The following table holds calculated values. It gives the volume per atom and density for 10 crystals of space group C2/m. The calculations used PBE in the unnamed code. The column for mean atomic mass needs no calculation. It is taken from the chemical formula.

```
crystal  volume per atom (Å³)  mean atomic mass (u)  density (g/cm³)
H                       15.73                  1.01             0.11
B2P                     10.60                 17.53             2.75
TiO2                    12.16                 26.62             3.63
TaAl2O5                 11.19                 39.36             5.84
AlNi                    12.60                 42.84             5.65
Y2GeS4                  24.62                 54.10             3.65
Zr3S2                   19.40                 67.56             5.78
Ta2Al5                  16.26                 70.97             7.25
Nb                      18.18                 92.91             8.49
Cs                     115.62                132.91             1.91
```

Among these crystals, the volume per atom is largest for Cs (115.62 Å³). It is smallest for B2P (10.60 Å³). Crystals with a higher mean atomic mass mostly have a larger volume per atom as well. TaAl2O5 and H go against this tendency. The mean atomic mass of TaAl2O5 is higher, at 39.36 u against 1.01 u. Yet its volume per atom is smaller, at 11.19 Å³ against 15.73 Å³.